Results for crystals that contain niobium: density, formation energy and volume per atom

All values below come from r2SCAN+rVV10 calculations in the unnamed code and give the density, formation energy and volume per atom of 10 crystals that contain niobium.

```
crystal     structure  density (g/cm³)  formation energy (eV/atom)  volume per atom (Å³)
Ta8Nb2B5         C2/m           12.929                       −0.41                 14.45
Nb4Te3           R-3m            8.446                        0.06                 21.19
NbW2MoTe8       P-6m2            8.368                       −0.24                 26.08
NbPb2BiO6        Pmm2            8.161                       −1.81                 16.53
HfNb2GeO8        Pmm2            7.338                       −2.65                 10.65
Sc2TaNbO8         I-4            6.307                       −3.44                 10.79
Li2Nb2PbO7     I4/mmm            6.153                       −2.57                 11.67
NbSi2          P6_422            5.695                       −0.56                 14.49
Sr2NbBiO6        Amm2            4.246                       −2.57                 22.42
Na2Nb4O11        C2/m            4.059                       −2.79                 14.28
```

A higher formation energy mostly goes with a higher density. Exceptions exist, among them NbSi2 and HfNb2GeO8. The formation energy of NbSi2 is higher (−0.56 eV/atom versus −2.65 eV/atom), while its density is lower (5.695 g/cm³ versus 7.338 g/cm³). A further exception involves Sr2NbBiO6 and Sc2TaNbO8. Of the two, Sr2NbBiO6 has the higher formation energy (−2.57 eV/atom versus −3.44 eV/atom) and yet the lower density (4.246 g/cm³ versus 6.307 g/cm³).